Ionisation energy, band gap and electron affinity of films that contain magnesium

For 10 films that contain magnesium, the table gives the ionisation energy, band gap and electron affinity, as calculated with PBEsol in SIESTA. Before these calculations, the structures had been relaxed with r2SCAN.

```
crystal	crystal structure	film	ionisation energy (eV)	band gap (eV)	electron affinity (eV)
MgZn4SeS4(11-20)	R3m	5.8 Å	5.806	2.73	3.073
MgZnO2(11-20)	R3m	4.9 Å	5.298	2.17	3.126
MgZn4O5(110)	I4/mmm	4.3 Å	4.783	1.35	3.430
Mg5ZnO6(100)	C2/m	6.3 Å	4.950	3.31	1.644
BaMgC2O6(11-20)	R-3m	7.5 Å	6.023	3.86	2.165
MgScGaO4(11-20)	R3m	4.9 Å	5.397	3.11	2.284
Mg4ZnO5(100)	C2/m	12.9 Å	4.036	0.24	3.798
KMgNiIO6(11-20)	P312	5.2 Å	5.735	0.15	5.586
MgPbSeS(11-20)	P-6m2	9.9 Å	5.156	1.07	4.086
MgH2(001)	rutile	13.5 Å	5.154	3.15	2.004
```

Crystals with a larger electron affinity mostly have a smaller band gap. Counterexample: BaMgC2O6(11-20) and Mg5ZnO6(100). Electron affinity: 2.165 eV and 1.644 eV. Band gap: 3.86 eV and 3.31 eV. So BaMgC2O6(11-20) has the larger electron affinity and yet the larger band gap. BaMgC2O6(11-20) has the largest band gap in the table, 3.86 eV, and KMgNiIO6(11-20) the smallest, 0.15 eV.